## Minimum direct gap, ionisation energy and electron affinity in films that contain oxygen

This entry lists 13 films that contain oxygen together with their minimum direct gap, ionisation energy and electron affinity, which I obtained from PBE calculations in CP2K 2026.2. Before these calculations I relaxed the structures with PBEsol.

```
crystal,crystal structure,film,minimum direct gap (eV),ionisation energy (eV),electron affinity (eV)
KY2AgO4(010),C2/m,5.1 Å,1.2,3.235,2.0
ZrGeO4(010),Cmmm,6.7 Å,1.8,7.603,5.8
TiSiN2O(010),Cc,11.6 Å,1.8,5.244,3.4
ZnGa2S3O(101),–,"9 Å, O at the surface",2.3,6.475,4.1
BaTaSbO6(11-20),P312,8.1 Å,2.4,7.384,5.0
LaY3O6(010),Cm,5.5 Å,2.5,3.841,1.4
AlInO3(100),C2/m,12.6 Å,2.6,6.699,4.1
V2Cd2O7(110),C2/m,5.4 Å,2.7,7.281,4.7
ScNbO4(001),P2/c,10.1 Å,3.1,6.761,3.7
SiGeN2O(100),P2_1,9.6 Å,3.1,6.922,4.0
CaMgO4(001),P2_1/c,10.3 Å,3.3,4.445,1.2
Sc2TaNbO8(001),Immm,6.8 Å,3.4,7.010,3.9
AlPO4(100),I-4,7.6 Å,3.8,8.382,4.6
```

In this set the electron affinity is smallest for CaMgO4(001) (1.2 eV) and largest for ZrGeO4(010) (5.8 eV). Crystals with a higher ionisation energy mostly have a larger electron affinity as well, though not without exceptions. Sc2TaNbO8(001) does not fit this: its ionisation energy is higher than that of ZnGa2S3O(101) (7.010 eV against 6.475 eV), yet its electron affinity is smaller (3.9 eV against 4.1 eV).